Computed electron affinity, minimum direct gap and ionisation energy for films with (100) faces

Listed below are 6 films with (100) faces together with their electron affinity, minimum direct gap and ionisation energy. These values were obtained from PBEsol calculations in PySCF. Prior to these calculations, all structures were relaxed with PBE.

| crystal | crystal structure | film | electron affinity (eV) | minimum direct gap (eV) | ionisation energy (eV) |
|---|---|---|---|---|---|
| BaBrCl(100) | P4/nmm | 12.3 Å | 2.92 | 4.62 | 7.5 |
| Al3SbAs2(100) | I-4m2 | 4.2 Å | 3.67 | 1.49 | 5.1 |
| In2AsP(100) | Pmn2_1 | 8.6 Å | 4.05 | 0.98 | 5.0 |
| AlGa2SbP2(100) | I-4m2 | 4.1 Å | 3.95 | 0.89 | 4.8 |
| In3SbAsP(100) | – | 9 Å, As at the surface | 4.20 | 0.52 | 4.7 |
| In6BiSb2AsP2(100) | – | 9 Å, Bi at the surface | 4.06 | 0.19 | 4.2 |

Ordering the crystals by minimum direct gap gives exactly the same sequence as ordering them by ionisation energy, without exception.